Listed below are 8 titanium-doped crystals with their change in volume per atom, distance to the site's neighbours and maximum gap near the Fermi level. These are calculated values, obtained with r2SCAN in VASP.

| crystal | crystal structure | defect | change in volume (%) | mean distance to neighbours (Å) | max. gap near the Fermi level (eV) |
|---|---|---|---|---|---|
| Al6SbAs5 | P3m1 | Ti-doped, cell of 48 atoms | 0.462 | 2.5214 | 0.411 |
| AlAgS2 | I-42d | Ti-doped, cell of 32 atoms | 0.918 | 2.3546 | 1.245 |
| Hf3N4 | I-43d | Ti-doped, cell of 28 atoms | -0.875 | 2.2829 | 1.129 |
| YScInN3 | P3m1 | Ti-doped, cell of 24 atoms | -1.510 | 2.2232 | 1.216 |
| Al2GaInN4 | P-42m | Ti-doped, cell of 32 atoms | 0.850 | 2.0319 | 2.548 |
| LuYTa2O8 | P2 | Ti-doped, cell of 24 atoms | -1.180 | 2.0291 | 3.968 |
| Sb2O5 | C2/c | Ti-doped, cell of 28 atoms | -0.226 | 1.9974 | 1.812 |
| TaVO5 | P4/nmm | Ti-doped, cell of 28 atoms | 1.105 | 1.8056 | 2.284 |

The largest distance to the site's neighbours belongs to Ti-doped Al6SbAs5 (2.5214 Å), and the smallest distance to the site's neighbours to Ti-doped TaVO5 (1.8056 Å). Crystals with a larger maximum gap near the Fermi level tend, on the whole, to have a smaller distance to the site's neighbours. For Ti-doped Al2GaInN4 and Ti-doped Sb2O5 the tendency is reversed. The maximum gap near the Fermi level is 2.548 eV for Ti-doped Al2GaInN4 and 1.812 eV for Ti-doped Sb2O5, while the distance to the site's neighbours is 2.0319 Å and 1.9974 Å, so that the distance to the site's neighbours of Ti-doped Al2GaInN4 is larger despite its larger maximum gap near the Fermi level. The 3 crystals that contain oxygen have a mean distance to the site's neighbours of 1.9440 Å, the others one of 2.2828 Å.